# Band gap and density for a set of crystals of space group R3m

Calculations with PBEsol in VASP were performed for 8 crystals of space group R3m, and the resulting band gap and density are collected in the table below.

| crystal | band gap (eV) | density (g/cm³) |
|---|---|---|
| GeSb2Te4 | 0.23 | 6.6 |
| Al | 0.00 | 2.8 |
| InSb3 | 0.00 | 7.5 |
| PtSe2 | 0.00 | 9.7 |
| GaAlAs2 | 0.82 | 4.5 |
| MoTe2 | 0.81 | 7.8 |
| WS2 | 1.17 | 7.6 |
| Ga8Sb5As3 | 0.00 | 5.5 |

In this set of crystals, the band gap shows no clear dependence on the density. InSb3 and WS2 have nearly the same density (7.5 g/cm³ and 7.6 g/cm³), but clearly different values of the band gap (0.00 eV and 1.17 eV).